The table below lists the maximum shift of a host atom, defect formation energy and outward shift of the neighbours of 13 point defects in crystals that contain antimony, calculated with SevenNet-l3i5 in SevenNet.

\begin{tabular}{lrrrrr}
\hline
crystal & crystal structure & defect & max. shift of a host atom (Å) & defect formation energy (eV) & mean outward shift of neighbours (Å) \\
\hline
Al2In4Sb3As3 & Cm & As vacancy (site 2 of 3), cell of 23 atoms & 1.01 & 2.311 & 0.234 \\
AlSb & zinc blende & Al-on-Sb antisite, cell of 32 atoms & 0.04 & 1.153 & -0.038 \\
ScSbTe2Se & – & Te vacancy (next to 3 Sc), sheet, cell of 34 atoms & 0.38 & 1.075 & 0.381 \\
GaSb3Te2Se4 & – & Te-on-Sb antisite (next to 6 Se), sheet, cell of 20 atoms & 0.14 & 0.711 & -0.042 \\
NbFeSb & half-Heusler & Nb-on-Sb antisite, cell of 24 atoms & 0.02 & 2.617 & -0.025 \\
Sb2Te2S & – & Sb vacancy (6-fold site), sheet, cell of 34 atoms & 0.39 & 0.597 & -0.182 \\
LaYCu2Sb4 & P4mm & La vacancy, cell of 31 atoms & 0.22 & 3.761 & -0.065 \\
GaInSbAs & R3m & As-on-In antisite, cell of 28 atoms & 0.08 & 1.091 & -0.063 \\
AlGa6SbAs6 & Cm & Ga vacancy (site 2 of 6), cell of 27 atoms & 0.25 & 2.070 & -0.230 \\
Ga2In3Sb2As3 & R3m & In-on-Sb antisite (next to 3 Ga and 1 In), cell of 30 atoms & 0.02 & 0.779 & 0.015 \\
MgSnSb2 & R3m & Mg vacancy, cell of 27 atoms & 0.44 & 1.516 & -0.420 \\
Al3In5Sb6P2 & Pm & In-on-Sb antisite (site 4 of 6), cell of 32 atoms & 0.09 & 0.940 & 0.017 \\
Sb & R-3m & Sb vacancy, cell of 31 atoms & 0.10 & 0.908 & 0.015 \\
\hline
\end{tabular}

The outward shift of the neighbours ranges from −0.420 Å for the Mg vacancy in MgSnSb2 to 0.381 Å for the Te vacancy in ScSbTe2Se. For the crystals considered here, the outward shift of the neighbours and the maximum shift of a host atom vary largely independently of each other.

Energies are reported for neutral defects, the atoms being exchanged with the pure elements.